### Computed net spin moment per atom and volume per atom in crystals of space group R-3

Here you find 10 crystals of space group R-3 with their net spin moment per atom and volume per atom, all calculated with PBEsol using SIESTA 5.4.2.

```
crystal    net moment per atom (μB)  volume per atom (Å³)
CoNiO3                        0.184                 8.633
MgFeO3                        0.400                 9.483
NiF3                          0.261                10.460
VOF                           0.667                10.614
CaY2CrO6                      0.200                12.413
Ba2LaRuO6                     0.291                15.436
Ti3MnS6                       0.314                16.540
Ti3VS6                        0.187                16.672
FeCu5Sn6                      0.139                18.161
Cr2Se3                        1.200                19.704
```

Net spin moment per atom does not follow volume per atom here in any way I can make out. The net spin moment per atom ranges from 0.139 μB for FeCu5Sn6 up to 1.200 μB for Cr2Se3.